Below are 8 films with (010) faces. We calculated their electron affinity, ionisation energy and minimum direct gap with optB86b-vdW, using VASP. We did not relax the structures with the same method. The relaxation was done before, with r2SCAN.

```
crystal         crystal structure    film  electron affinity (eV)  ionisation energy (eV)  minimum direct gap (eV)
KClO3(010)                 P2_1/m  11.2 Å                    1.75                    6.89                      5.2
K4HfCS6(010)                 Imm2  11.3 Å                    3.15                    5.00                      1.9
Cd3SeS2(010)                 Imm2  12.6 Å                    4.71                    5.90                      1.2
CsO(010)                     Immm  12.7 Å                    1.69                    2.42                      0.7
Ge2SiN4(010)               P2_1/m   6.0 Å                    4.92                    6.32                      1.4
Si2GeSnC2(010)                 Cm   6.9 Å                    4.65                    4.88                      0.5
PbTe(010)               NiAs type  15.5 Å                    4.42                    4.85                      0.4
In3SbAsP(010)                  Cm   4.4 Å                    3.75                    5.17                      1.6
```

Compare the ionisation energy and minimum direct gap columns. Mostly, where the ionisation energy is higher, the minimum direct gap is larger too. The trend is not strict. For Cd3SeS2(010) the ionisation energy is 5.90 eV, for K4HfCS6(010) it is 5.00 eV. So Cd3SeS2(010) has the higher ionisation energy. But the minimum direct gap of Cd3SeS2(010) (1.2 eV) is smaller than that of K4HfCS6(010) (1.9 eV). PbTe(010) has the smallest minimum direct gap of all entries. KClO3(010) has the largest minimum direct gap.